### Crystals with the cubic perovskite structure and their transverse speed of sound and lattice parameter a

Here are 9 crystals with the cubic perovskite structure. The columns show transverse speed of sound and lattice parameter a. These are calculated values. The method is r2SCAN, and the program is the unnamed code.

```
crystal  transverse speed of sound (km/s)   a (Å)
CsPbI3                               1.29  6.3335
CsSnI3                               1.42  6.2111
CaRuO3                               4.04  3.8907
RbSnI3                               1.42  6.2252
KCdF3                                2.42  4.3857
AlRuO3                               4.42  3.6672
NaSbO3                               4.73  3.9004
KNiF3                                3.39  4.0084
KTaO3                                4.39  3.9902
```

- Among these crystals, NaSbO3 has the highest transverse speed of sound. CsPbI3 has the lowest one.
- There is an inverse trend here. Where the transverse speed of sound is higher, the lattice parameter a is mostly smaller.
- Not every pair fits. NaSbO3 has the higher transverse speed of sound, 4.73 km/s compared with 4.04 km/s for CaRuO3. Its lattice parameter a, 3.9004 Å, is larger than the 3.8907 Å of CaRuO3.
- The mean transverse speed of sound is 1.38 km/s for the 3 crystals that contain iodine. It is 3.90 km/s for the remaining ones.